### Crystals that contain tantalum and their calculated longitudinal speed of sound and volume per atom

Listed in this table are 9 crystals that contain tantalum, together with their longitudinal speed of sound and volume per atom. All values were calculated with SevenNet-l3i5 using SevenNet.

| crystal | structure | longitudinal speed of sound (km/s) | volume per atom (Å³) |
|---|---|---|---|
| Ta6SnSb | Pm-3 | 4.2 | 18.77 |
| TaNbS8 | P422 | 4.5 | 19.18 |
| TaTeF2 | P4/mmm | 4.7 | 22.88 |
| TiTaAl2 | Pmmm | 5.0 | 16.52 |
| Ta3Al3N8 | Pm | 5.0 | 13.59 |
| Ta4CN3 | Pm-3m | 5.5 | 10.87 |
| TaAlPb2O6 | Amm2 | 5.6 | 12.59 |
| TaNbP2 | Imm2 | 6.2 | 16.05 |
| TiTaWC3 | Imm2 | 6.5 | 10.69 |

A tendency is apparent: the volume per atom is mostly smaller in those crystals where the longitudinal speed of sound is higher. An exception is found in TaTeF2 and Ta6SnSb. The longitudinal speed of sound of TaTeF2 is higher (4.7 km/s against 4.2 km/s), but its volume per atom, at 22.88 Å³, is larger than that of Ta6SnSb, at 18.77 Å³. The highest longitudinal speed of sound in the table belongs to TiTaWC3 (6.5 km/s). The lowest is that of Ta6SnSb (4.2 km/s).